# The minimum direct gap, mean nearest-neighbour distance and density of crystals that contain indium

What follows is a table of 7 crystals that contain indium. The minimum direct gap, mean nearest-neighbour distance and density given for each were calculated in CP2K 2026.2 with revPBE+D3(BJ).

| crystal | structure | minimum direct gap (eV) | mean nearest-neighbour distance (Å) | density (g/cm³) |
|---|---|---|---|---|
| Rb2InAgCl6 | Fm-3m | 0.967 | 2.790 | 3.52 |
| AlIn2N3 | P-3m1 | 1.147 | 2.200 | 7.40 |
| Cs2InAgCl6 | Fm-3m | 1.029 | 2.816 | 3.93 |
| AlInO3 | P6_3/mmc | 2.659 | 1.940 | 5.73 |
| In2Se3 | Imm2 | 0.231 | 2.579 | 5.47 |
| K2InAgCl6 | Fm-3m | 0.939 | 2.773 | 3.05 |
| InS | C2/m | 1.359 | 2.552 | 5.42 |

A higher density mostly goes together with a smaller mean nearest-neighbour distance in this table, although some crystals depart from this. Compare Cs2InAgCl6 with K2InAgCl6. The density is 3.93 g/cm³ for Cs2InAgCl6 and 3.05 g/cm³ for K2InAgCl6, so that of Cs2InAgCl6 is higher. Even so, the mean nearest-neighbour distance of Cs2InAgCl6, 2.816 Å, is larger than that of K2InAgCl6, 2.773 Å. The largest mean nearest-neighbour distance in the table belongs to Cs2InAgCl6 (2.816 Å), the smallest to AlInO3 (1.940 Å). Consider the series K2InAgCl6 2.773 Å, Rb2InAgCl6 2.790 Å, Cs2InAgCl6 2.816 Å. One element is replaced by the next one down its group, and each time the mean nearest-neighbour distance increases.